**Table: minimum direct gap, mean nearest-neighbour distance, formation energy and density of crystals of space group P3m1**

You'll find 11 crystals of space group P3m1 listed below together with their minimum direct gap, mean nearest-neighbour distance, formation energy and density, each calculated with PBEsol using GPAW.

```
crystal       minimum direct gap (eV)  mean nearest-neighbour distance (Å)  formation energy (eV/atom)  density (g/cm³)
Hf2Si3C5                          1.2                                1.956                     −0.0714              6.7
Cd4Pb2Te3Se3                      0.4                                2.746                     −0.3460              6.0
ZnCd2Te3                          0.7                                2.712                     −0.3714              5.9
Zn3Cd3Te5Se                       0.3                                2.651                     −0.3887              5.8
ZnCd3Se4                          0.6                                2.558                     −0.5707              5.6
CsTlSnF6                          5.0                                2.185                     −2.4996              5.6
La2AsN                            1.2                                2.529                     −1.0026              5.4
SrInAs                            0.8                                2.874                     −0.6920              5.3
ScAlIn2As4                        0.5                                2.561                     −0.3745              4.7
MgCdTeS                           0.6                                2.547                     −0.7303              4.3
BeSiN2                            3.7                                1.728                     −1.1367              3.2
```

Hf2Si3C5 has the highest density in the table, at 6.7 g/cm³, and BeSiN2 the lowest, at 3.2 g/cm³. The table suggests that the formation energy tends to be higher in crystals whose density is higher, at least as a rule. CsTlSnF6 has a higher density than ScAlIn2As4 (5.6 g/cm³ against 4.7 g/cm³), but its formation energy, −2.4996 eV/atom, is lower than that of ScAlIn2As4, −0.3745 eV/atom.